Results for crystals that contain lead (formation energy and band gap)

What follows are calculated formation energy and band gap for 8 crystals that contain lead. I did the calculations in VASP at the r2SCAN+rVV10 level.

| crystal | structure | formation energy (eV/atom) | band gap (eV) |
|---|---|---|---|
| SnPbCl4 | P4/nmm | −1.2063 | 2.089 |
| Pb3O4 | P2_1/c | −1.1822 | 2.377 |
| SnPbTe3 | R3m | −0.2510 | 0.000 |
| AgPbSeBr | P4/nmm | −0.1773 | 0.000 |
| AlPb3 | Cu3Au type | 0.2135 | 0.000 |
| Al3Pb | Cu3Au type | 0.3678 | 0.000 |
| SiPb3C2 | P3m1 | 0.5738 | 0.000 |
| GePb5C4 | R3m | 1.2466 | 0.000 |

Of all the crystals here, GePb5C4 has the highest formation energy, 1.2466 eV/atom, and SnPbCl4 the lowest formation energy, −1.2063 eV/atom. I see a general trend: a higher formation energy usually comes with a smaller band gap. I'd point out Pb3O4 and SnPbCl4 as a counterexample. Pb3O4 has a formation energy of −1.1822 eV/atom and SnPbCl4 one of −1.2063 eV/atom, while their band gaps are 2.377 eV and 2.089 eV, so the band gap of Pb3O4 is larger.